### Results for crystals that contain manganese: maximum atomic spin moments

This table collects calculated values of maximum atomic spin moments for 14 crystals that contain manganese. The calculations used PBEsol as implemented in VASP. A separate relaxation with PBE supplied the crystal structures. The mean atomic mass in the table comes from the chemical formula, not from the calculations.

| crystal | structure | mean atomic mass (u) | max. spin moment of an atom (μB) |
|---|---|---|---|
| Mn2PI | Cm | 67 | 3.7 |
| YMnS3 | P6_3/mmc | 48 | 3.7 |
| MnCo2Ni2Pt2Ru | P4/mmm | 98 | 3.4 |
| MnNiPI | P3m1 | 68 | 3.4 |
| Mn3Ga2Co6Sb | P-3m1 | 65 | 3.1 |
| Mn2AlBi | Pmn2_1 | 86 | 3.0 |
| MnFePt | I4mm | 102 | 3.0 |
| La2MnNiO6 | Fm-3m | 49 | 2.9 |
| Mn3NiN | P-4m2 | 48 | 2.8 |
| ScMn6Ge6 | P6/mmm | 62 | 2.1 |
| HfTa3Mn2Sb2 | Pm | 134 | 1.9 |
| MnGa4 | Im-3m | 67 | 1.2 |
| MnSi | P2_13 | 42 | 1.0 |
| NbMn2 | P6_3/mmc | 68 | 0.5 |

The maximum atomic spin moment does not follow the mean atomic mass in any evident way. Mn2PI and NbMn2 match closely in mean atomic mass, at 67 u and 68 u respectively. Their maximum atomic spin moments, 3.7 μB and 0.5 μB, do not.